Calculated values of density and mean nearest-neighbour distance are reported here for 7 crystals of space group P4/mbm. They were obtained with SevenNet 0.13.0 at the SevenNet-0 level. The mean atomic mass listed in the table is not a calculated quantity but follows directly from the chemical formula.

| crystal | mean atomic mass (u) | density (g/cm³) | mean nearest-neighbour distance (Å) |
|---|---|---|---|
| Ta3B2 | 112.89 | 14.702 | 2.2431 |
| Mo3B2 | 61.89 | 8.890 | 2.2043 |
| Nb3B2 | 60.07 | 7.747 | 2.2407 |
| Ga5Mo2 | 77.22 | 7.712 | 2.6902 |
| Sc2Ni2Sn | 65.20 | 6.312 | 2.6342 |
| La2ScAlO6 | 44.58 | 6.047 | 2.0695 |
| V3B2 | 34.89 | 5.828 | 2.0885 |

In most cases, a crystal whose mean atomic mass is higher also has a mean nearest-neighbour distance that is larger. A comparison of Ta3B2 and Ga5Mo2 runs against this tendency. Ta3B2 has the higher mean atomic mass of the two (112.89 u against 77.22 u), while its mean nearest-neighbour distance (2.2431 Å) is smaller than that of Ga5Mo2 (2.6902 Å). In the series V3B2 2.0885 Å, Nb3B2 2.2407 Å, Ta3B2 2.2431 Å, only one element is replaced by the next heavier member of its group, and the mean nearest-neighbour distance grows with every substitution.